Computed maximum shift of a host atom, maximum gap near the Fermi level and defect formation energy across point defects in crystals that contain tellurium

Calculations with rev-vdW-DF2 in VASP provided the maximum shift of a host atom, maximum gap near the Fermi level and defect formation energy of 10 point defects in crystals that contain tellurium, which are summarized in the table below.

| crystal | crystal structure | defect | max. shift of a host atom (Å) | max. gap near the Fermi level (eV) | defect formation energy (eV) |
|---|---|---|---|---|---|
| ScGe2SbTe5 | P3m1 | Sc vacancy, cell of 35 atoms | 0.691 | 0.22 | 4.28 |
| WMoTe3S | P3m1 | W-on-Te antisite (site 2 of 3), cell of 24 atoms | 0.212 | 0.28 | 4.81 |
| BiSb3Te3Se3 | R3m | Se vacancy (next to 3 Sb), cell of 29 atoms | 0.111 | 0.28 | 1.73 |
| MoTeSe | P-6m2 | Se-on-Mo antisite (next to 6 Se), cell of 24 atoms | 0.184 | 0.31 | 4.30 |
| GeBi2Te2Se2 | R3m | Bi vacancy (site 1 of 2), cell of 27 atoms | 0.244 | 0.38 | 2.10 |
| SnBiSbTe4 | R3m | Bi vacancy, cell of 27 atoms | 0.239 | 0.44 | 1.83 |
| W2TeSe3 | P3m1 | W-on-Se antisite (site 3 of 3), cell of 24 atoms | 0.175 | 0.49 | 5.33 |
| WMoTe3Se | P3m1 | Li interstitial, cell of 25 atoms | 0.096 | 0.68 | -0.36 |
| WMoTe2Se2 | P-6m2 | Li interstitial, cell of 25 atoms | 0.104 | 0.71 | -0.13 |
| W2Te3Se | P3m1 | Te-on-Se antisite, cell of 24 atoms | 0.058 | 0.74 | 0.63 |

The maximum shift of a host atom and the maximum gap near the Fermi level tend to move in opposite directions: a larger maximum shift of a host atom usually comes with a smaller maximum gap near the Fermi level. An exception is found in the Bi vacancy in SnBiSbTe4 and the Se vacancy in BiSb3Te3Se3. The maximum shift of a host atom is 0.239 Å for the Bi vacancy in SnBiSbTe4 and 0.111 Å for the Se vacancy in BiSb3Te3Se3, so the Bi vacancy in SnBiSbTe4 has the larger maximum shift of a host atom, while its maximum gap near the Fermi level, 0.44 eV, is larger than that of the Se vacancy in BiSb3Te3Se3, 0.28 eV. Among these crystals, the Sc vacancy in ScGe2SbTe5 has the largest maximum shift of a host atom (0.691 Å), while the Te-on-Se antisite in W2Te3Se has the smallest (0.058 Å).